## Density of states near the Fermi level, outward shift of the neighbours and defect formation energy of point defects in crystals that contain tantalum

The density of states near the Fermi level, outward shift of the neighbours and defect formation energy tabulated here were calculated for 8 point defects in crystals that contain tantalum. The calculations used PBEsol and were run in VASP.

| crystal | crystal structure | defect | DOS within 0.4 eV of the Fermi level (states/eV per atom) | mean outward shift of neighbours (Å) | defect formation energy (eV) |
|---|---|---|---|---|---|
| TaNbN | P3m1 | Nb-on-Ta antisite, cell of 27 atoms | 0.430 | 0.02 | -0.04 |
| TaSiC2 | P6_3mc | C vacancy (3-fold site), cell of 31 atoms | 0.341 | -0.08 | 1.47 |
| Zr2TaC | P6_3/mmc | Zr vacancy, cell of 31 atoms | 0.733 | 0.11 | 4.76 |
| TaSi2 | P6_422 | Ta vacancy, cell of 26 atoms | 0.291 | -0.07 | 3.59 |
| TaNb3N4 | Pmm2 | Ta vacancy, cell of 31 atoms | 0.259 | 0.08 | 2.05 |
| TaNbC2 | P4/mmm | Nb vacancy, cell of 31 atoms | 0.326 | 0.00 | 4.84 |
| TaCrO4 | Cmmm | Cr-on-Ta antisite, cell of 24 atoms | 0.227 | 0.00 | 2.99 |
| TaNiSi | half-Heusler | Ta vacancy, cell of 23 atoms | 0.398 | 0.04 | -0.51 |

The highest defect formation energy in the table belongs to the Nb vacancy in TaNbC2 (4.84 eV). The lowest defect formation energy belongs to the Ta vacancy in TaNiSi (-0.51 eV). The density of states near the Fermi level and the defect formation energy do not appear to be related in any consistent way here. The defects considered carry no charge. Their energies assume that atoms are exchanged with the pure elements.